Films that contain titanium: density of states near the Fermi level and work function

Here are 18 films that contain titanium. For each one the table gives the density of states near the Fermi level and work function. These are calculated values, from PW91 runs in SIESTA 5.4.2. Before these calculations, each crystal structure had been relaxed with PBE.

| crystal | crystal structure | film | DOS within 0.2 eV of the Fermi level (states/eV per atom) | work function (eV) |
|---|---|---|---|---|
| ZrTiC2(110) | P4/mmm | 15.9 Å | 0.164 | 3.93 |
| TiVO4(100) | Cmmm | 13.0 Å | 0.259 | 5.71 |
| Ti2CN(110) | P4/mmm | 10.7 Å | 0.317 | 3.41 |
| Ti2CrN3(010) | Immm | 6.3 Å | 0.356 | 3.24 |
| Ti4NbN5(001) | Immm | 22.8 Å | 0.449 | 2.79 |
| HfTiSi2(110) | P2_1/m | 15.1 Å | 0.570 | 3.08 |
| TiIrSi2(100) | Pmn2_1 | 7.9 Å | 0.581 | 4.55 |
| TiNb3O8(010) | Cmmm | 10.4 Å | 0.582 | 4.05 |
| ZrTiSi2(100) | Pmn2_1 | 7.5 Å | 0.591 | 3.47 |
| TiSiGe(001) | C2/c | 4.4 Å | 0.714 | 3.64 |
| TiNbN2(11-20) | P-6m2 | 7.4 Å | 0.754 | 3.38 |
| TiAs(11-20) | P6_3/mmc | 7.3 Å | 0.849 | 4.28 |
| TiSi(010) | Pnma | 3.6 Å | 0.853 | 4.08 |
| Ti2CoNiSi2(100) | Pmn2_1 | 3.7 Å | 0.857 | 4.27 |
| TiNiSi(010) | Pnma | 3.7 Å | 0.863 | 4.19 |
| TiNbSi2(100) | Immm | 5.4 Å | 0.910 | 3.84 |
| Zr4TiC5(100) | C2/m | 4.7 Å | 0.956 | 3.21 |
| Ti3Sn(001) | Cmcm | 4.7 Å | 1.971 | 3.89 |

Of all the crystals here, Ti3Sn(001) has the highest density of states near the Fermi level: 1.971 states/eV per atom. At the other end sits ZrTiC2(110), with 0.164 states/eV per atom. There is no clear link between work function and density of states near the Fermi level in this table. A near match in work function (3.93 eV for ZrTiC2(110), 3.89 eV for Ti3Sn(001)) does not mean a near match in density of states near the Fermi level. Here it is 0.164 states/eV per atom against 1.971 states/eV per atom.